## Crystals of four elements: mean nearest-neighbour distances

The mean nearest-neighbour distances in this table come from r2SCAN calculations in the unnamed code and cover 17 crystals of four elements. The mean atomic mass is not a calculated result. It follows from the formula.

| crystal | structure | mean nearest-neighbour distance (Å) | mean atomic mass (u) |
|---|---|---|---|
| Y3Si5N9O | Pbcm | 1.812 | 30.5 |
| Al3Ga2BN6 | P3m1 | 1.818 | 26.3 |
| YAl3B2N6 | P3m1 | 1.848 | 23.0 |
| KLaTi2O6 | Pmm2 | 2.079 | 37.0 |
| Ge3Sn3P5N3 | P-6 | 2.142 | 55.1 |
| HfTiWC2 | R3m | 2.172 | 86.8 |
| Ta3NbC2N2 | I4/mmm | 2.210 | 86.0 |
| Sr2VInS6 | Pmm2 | 2.455 | 53.3 |
| Al2In2As3P | Fmm2 | 2.466 | 67.4 |
| Al2GaIn2As5 | R3m | 2.489 | 72.8 |
| SrLi2Ta2Se7 | I4/mmm | 2.611 | 84.7 |
| Zr2Si2SeS | P4mm | 2.642 | 58.3 |
| AlGaIn4Sb6 | P3m1 | 2.760 | 107.2 |
| Na2PdI2Br4 | I4/mmm | 2.818 | 80.6 |
| La4InSi4Sn | P4/m | 2.821 | 90.2 |
| HgSnPb2S4 | P2/m | 2.864 | 107.7 |
| Cs2V2I3Br3 | P-6m2 | 2.987 | 98.8 |

- Of all entries, Cs2V2I3Br3 has the largest mean nearest-neighbour distance, at 2.987 Å, and Y3Si5N9O has the smallest, at 1.812 Å.
- On the whole, mean nearest-neighbour distance rises with mean atomic mass in this table, with some exceptions.
- HfTiWC2 does not fit the trend. Compared with Zr2Si2SeS, its mean atomic mass is higher (86.8 u against 58.3 u), while its mean nearest-neighbour distance is smaller (2.172 Å against 2.642 Å).